### The Poisson's ratio, transverse speed of sound and longitudinal speed of sound of crystals that contain cadmium from calculation

We calculated the Poisson's ratio, transverse speed of sound and longitudinal speed of sound of 10 crystals that contain cadmium with MACE-MPA-0 in MACE 0.3.16 and list the results below.

| crystal | structure | Poisson's ratio | transverse speed of sound (km/s) | longitudinal speed of sound (km/s) |
|---|---|---|---|---|
| Cd2GeO4 | I-42d | 0.419 | 1.51 | 4.06 |
| Cd6TeSe4S | Cm | 0.346 | 1.62 | 3.33 |
| ZnBeCdS3 | P3m1 | 0.319 | 2.58 | 5.00 |
| ZnCd2CuGe2O8 | Pm | 0.284 | 2.39 | 4.35 |
| MgCdSe2 | P-3m1 | 0.360 | 1.88 | 4.02 |
| MgZn2CdO4 | C2 | 0.373 | 2.34 | 5.21 |
| Zn2CdTe2S | Cm | 0.309 | 1.94 | 3.69 |
| Mg2CdCu3O6 | Cm | 0.397 | 2.19 | 5.30 |
| CdPb3Te2Se2 | Cm | 0.322 | 1.43 | 2.79 |
| La2CdSi | Amm2 | 0.292 | 1.90 | 3.51 |

Ordered by longitudinal speed of sound, the crystals fall roughly into the same order of transverse speed of sound. Compared with La2CdSi, Cd2GeO4 has a higher longitudinal speed of sound (4.06 km/s against 3.51 km/s) but a lower transverse speed of sound (1.51 km/s against 1.90 km/s), contrary to the trend. The 4 crystals that contain zinc have a mean transverse speed of sound of 2.31 km/s, the others one of 1.75 km/s.